The table holds calculated density of states near the Fermi level and volume per atom. It covers 10 crystals of three elements. The calculations used LAK in VASP 6.6.1.

| crystal | structure | DOS within 0.2 eV of the Fermi level (states/eV per atom) | volume per atom (Å³) |
|---|---|---|---|
| BaMgGa | P4/nmm | 0.7 | 31.71 |
| MgCuSb | half-Heusler | 0.1 | 20.44 |
| SrPtSi3 | I4mm | 0.3 | 18.57 |
| Zr3AlN | Cmcm | 0.5 | 18.01 |
| LiCuAg | Imma | 0.3 | 17.58 |
| Zr5Al2C3 | R-3m | 0.3 | 16.90 |
| Ni3PtGe4 | P4/mmm | 0.5 | 14.03 |
| ZrTi3C4 | Cmmm | 0.1 | 11.14 |
| TiVC2 | R-3m | 0.4 | 9.69 |
| TiVN2 | Pmm2 | 0.8 | 9.42 |

The volume per atom does not predict the density of states near the Fermi level here. No clear tendency is visible.